For 12 crystals that contain copper I calculated the Debye temperature, longitudinal speed of sound and Poisson's ratio with PET-OMat-S, using UPET, and collected the results in the table below.

| crystal | structure | elastic Debye temperature (K) | longitudinal speed of sound (km/s) | Poisson's ratio |
|---|---|---|---|---|
| Al2NiCu4 | R3m | 363.7 | 5.2 | 0.3438 |
| CoNi2Cu2Rh | Pmm2 | 402.5 | 5.4 | 0.3250 |
| CoCuPdSn | Pmm2 | 261.1 | 4.2 | 0.3695 |
| CoCu | NiAs type | 408.7 | 5.4 | 0.3239 |
| Cu3Rh | R-3m | 374.0 | 5.1 | 0.3226 |
| Al4Cu2AsPSe4 | C222 | 333.8 | 5.2 | 0.2912 |
| Cu7Ir | P4/mmm | 318.1 | 4.6 | 0.3548 |
| CuAgP2Se2 | Pmc2_1 | 233.4 | 4.1 | 0.3515 |
| Cu3SbTe4 | Pmm2 | 136.5 | 3.2 | 0.4100 |
| Cu3TeSe | Pmm2 | 217.8 | 3.7 | 0.3603 |
| LiCu2H6 | P321 | 528.2 | 5.4 | 0.2586 |
| YZnCu | Imm2 | 220.8 | 3.9 | 0.3711 |

If you sort by Debye temperature, LiCu2H6 comes out on top with 528.2 K and Cu3SbTe4 at the bottom with 136.5 K. Looking down the columns, crystals with a higher longitudinal speed of sound usually also show a higher Debye temperature. Compare Al4Cu2AsPSe4 with Cu3Rh. Although Al4Cu2AsPSe4 has the higher longitudinal speed of sound, 5.2 km/s against 5.1 km/s, its Debye temperature of 333.8 K is lower than that of Cu3Rh, 374.0 K.